**Computed Poisson's ratio, longitudinal speed of sound and transverse speed of sound for crystals of 5 elements**

For 10 crystals of 5 elements, the table gives the Poisson's ratio, longitudinal speed of sound and transverse speed of sound, all calculated in MACE at the MACE-MPA-0 level.

```
crystal         structure  Poisson's ratio  longitudinal speed of sound (km/s)  transverse speed of sound (km/s)
KSrZrNbO6        P4_2/mmc            0.257                               7.533                               4.3
Ti3Al3Co2IrRu3       Imm2            0.285                               6.686                               3.7
Sr6Li2SbAsO12         R-3            0.268                               5.707                               3.2
NaLiHf4Bi2O12          Pm            0.266                               5.300                               3.0
BaCo2AsPO8             R3            0.266                               5.010                               2.8
Mg2ZnCdSeS3          Amm2            0.335                               4.769                               2.4
KZrTiSnO6              Cm            0.325                               4.696                               2.4
Pd2PtIrSi2Ge2          Pm            0.330                               4.627                               2.3
ZrHfTeSO2            P2_1            0.381                               4.434                               1.9
Mg4ZnHg3Te6Se2         Cm            0.327                               3.235                               1.6
```

The transverse speed of sound and the longitudinal speed of sound mostly move together, so a higher transverse speed of sound usually means a higher longitudinal speed of sound. The longitudinal speed of sound ranges from 3.235 km/s for Mg4ZnHg3Te6Se2 up to 7.533 km/s for KSrZrNbO6.